Given below: mean nearest-neighbour distance, surface energy and density of states near the Fermi level of 14 films with (0001) faces. All values were calculated with PBEsol, using VASP.

```json
[
  {"crystal": "TiCoO3(0001)", "crystal structure": "R-3", "film": "18.4 Å", "mean nearest-neighbour distance (Å)": 1.8916, "surface energy (J/m²)": 0.91, "DOS within 0.2 eV of the Fermi level (states/eV per atom)": 0.68},
  {"crystal": "InC(0001)", "crystal structure": "P6_3/mmc", "film": "10.0 Å", "mean nearest-neighbour distance (Å)": 2.2215, "surface energy (J/m²)": 0.52, "DOS within 0.2 eV of the Fermi level (states/eV per atom)": 0.48},
  {"crystal": "HfCu2P2(0001)", "crystal structure": "P-3m1", "film": "18.2 Å", "mean nearest-neighbour distance (Å)": 2.3239, "surface energy (J/m²)": 0.76, "DOS within 0.2 eV of the Fermi level (states/eV per atom)": 0.15},
  {"crystal": "Ni(0001)", "crystal structure": "hcp", "film": "4.0 Å", "mean nearest-neighbour distance (Å)": 2.4052, "surface energy (J/m²)": 2.19, "DOS within 0.2 eV of the Fermi level (states/eV per atom)": 1.91},
  {"crystal": "Cu(0001)", "crystal structure": "hcp", "film": "16.6 Å", "mean nearest-neighbour distance (Å)": 2.5138, "surface energy (J/m²)": 1.60, "DOS within 0.2 eV of the Fermi level (states/eV per atom)": 0.33},
  {"crystal": "NbSi2(0001)", "crystal structure": "P6_222", "film": "10.9 Å", "mean nearest-neighbour distance (Å)": 2.5725, "surface energy (J/m²)": 2.54, "DOS within 0.2 eV of the Fermi level (states/eV per atom)": 0.75},
  {"crystal": "TaSi2(0001)", "crystal structure": "P6_422", "film": "10.9 Å", "mean nearest-neighbour distance (Å)": 2.5763, "surface energy (J/m²)": 2.62, "DOS within 0.2 eV of the Fermi level (states/eV per atom)": 0.72},
  {"crystal": "Ti(0001)", "crystal structure": "P6/mmm", "film": "13.0 Å", "mean nearest-neighbour distance (Å)": 2.6663, "surface energy (J/m²)": 2.69, "DOS within 0.2 eV of the Fermi level (states/eV per atom)": 1.28},
  {"crystal": "Ti3In(0001)", "crystal structure": "P6_3/mmc", "film": "9.5 Å", "mean nearest-neighbour distance (Å)": 2.7756, "surface energy (J/m²)": 1.86, "DOS within 0.2 eV of the Fermi level (states/eV per atom)": 1.68},
  {"crystal": "Ag(0001)", "crystal structure": "R-3m", "film": "14.2 Å", "mean nearest-neighbour distance (Å)": 2.8502, "surface energy (J/m²)": 1.01, "DOS within 0.2 eV of the Fermi level (states/eV per atom)": 0.29},
  {"crystal": "Sb(0001)", "crystal structure": "R-3m", "film": "18.4 Å", "mean nearest-neighbour distance (Å)": 2.9256, "surface energy (J/m²)": 0.29, "DOS within 0.2 eV of the Fermi level (states/eV per atom)": 0.11},
  {"crystal": "EuMg2Bi2(0001)", "crystal structure": "P-3m1", "film": "15.3 Å", "mean nearest-neighbour distance (Å)": 2.9577, "surface energy (J/m²)": 0.55, "DOS within 0.2 eV of the Fermi level (states/eV per atom)": 1.01},
  {"crystal": "Bi(0001)", "crystal structure": "R-3m", "film": "7.8 Å", "mean nearest-neighbour distance (Å)": 3.0654, "surface energy (J/m²)": 0.28, "DOS within 0.2 eV of the Fermi level (states/eV per atom)": 0.13},
  {"crystal": "Zr(0001)", "crystal structure": "hcp", "film": "7.7 Å", "mean nearest-neighbour distance (Å)": 3.0807, "surface energy (J/m²)": 1.75, "DOS within 0.2 eV of the Fermi level (states/eV per atom)": 1.64}
]
```

Ti(0001) has the highest surface energy in the table, 2.69 J/m², and Bi(0001) the lowest, 0.28 J/m². In most cases, the crystal with the higher surface energy also has the higher density of states near the Fermi level. An exception: the surface energy of Cu(0001) is higher than that of EuMg2Bi2(0001) (1.60 J/m² against 0.55 J/m²), but its density of states near the Fermi level is lower (0.33 states/eV per atom against 1.01 states/eV per atom).